All minimum optical phonon frequency, maximum zone-centre phonon frequency without LO shift and density values in the following table come from PBEsol calculations in VASP. The table covers 17 crystals that contain sodium.

| crystal | min. optical phonon at Γ (cm⁻¹) | max. phonon at Γ, no LO shift (cm⁻¹) | density (g/cm³) |
|---|---|---|---|
| NaLiTiMoO6 (R3) | 120.38 | 892 | 4.15 |
| NaIO2F2 (Cmcm) | 44.21 | 828 | 3.91 |
| NaGaO2 (P6_3/mmc) | -147.51 | 650 | 4.19 |
| RbNaO (P4/nmm) | -100.62 | 433 | 3.07 |
| Cs2K3NaTeO2 (P-4m2) | -38.15 | 415 | 3.00 |
| CsNa2CuS2 (P4mm) | -65.02 | 381 | 3.07 |
| NaAgO (P4/nmm) | -168.08 | 378 | 5.61 |
| KNaAl2Te4 (I422) | 48.19 | 335 | 4.39 |
| NaZnP (half-Heusler) | 173.81 | 296 | 3.57 |
| CsNa2CuSe2 (P4mm) | -52.33 | 266 | 3.65 |
| Na3TeF (Pm-3m) | 108.58 | 243 | 3.52 |
| NaSrP (half-Heusler) | 164.92 | 210 | 2.77 |
| K2NaCl3 (P-3m1) | 76.51 | 202 | 2.09 |
| Na4HgSb2 (R-3m) | -25.28 | 190 | 3.83 |
| NaTlCl2 (P4/mmm) | 36.34 | 186 | 5.23 |
| Cs2NaCl3 (P-3m1) | 43.18 | 181 | 3.23 |
| NaCdSb (Pnma) | 33.79 | 154 | 5.40 |

I find no clear connection between density and minimum optical phonon frequency among these crystals. NaLiTiMoO6 and NaGaO2 have nearly the same density (4.15 g/cm³ and 4.19 g/cm³) but clearly different minimum optical phonon frequencies (120.38 cm⁻¹ and -147.51 cm⁻¹). Negative numbers in the phonon table are how imaginary frequencies are written, and an imaginary frequency tells us that the structure is not stable in this form. Whether all of these crystals can be made is not something these calculations show. Some of them exist only on paper.